This table holds band gaps for 11 crystals of 5 elements. The values come from MS2 calculations run in GPAW 26.7.0. Before these calculations, the structures were relaxed with PBE. Unlike the other columns, the mean atomic mass comes from the formula and was not calculated.

```
crystal	structure	mean atomic mass (u)	band gap (eV)
GaIn2B3P3N3	P31m	38.9	0.3
NaAlGaAgO4	P3m1	36.4	0.4
NaLiTaNbO6	R3	40.0	3.5
Zn2Al2GaInO8	C2/m	35.5	2.5
Ga5In3SbAsP6	Cm	67.2	0.3
TaNbSbPS2	Cm	81.8	0.0
Al3GaSbAs2P	Amm2	56.7	1.0
MgZnSiSnO6	R3	33.2	2.9
La2AlPt4Si2Ge	P4mm	121.4	0.0
MgZnSiGeO6	R3	28.6	3.6
Al3InSbAs2P	Amm2	62.3	0.4
```

Crystals with a larger band gap mostly have a lower mean atomic mass. Compare NaLiTaNbO6 with NaAlGaAgO4. With 3.5 eV, NaLiTaNbO6 has a larger band gap than NaAlGaAgO4 (0.4 eV), and still its mean atomic mass of 40.0 u is higher than that of NaAlGaAgO4, which is 36.4 u. For the 3 crystals that contain zinc, the mean band gap is 3.0 eV. For all other crystals it is 0.7 eV.

These results do not show that each crystal can be made. Some of them exist only on paper.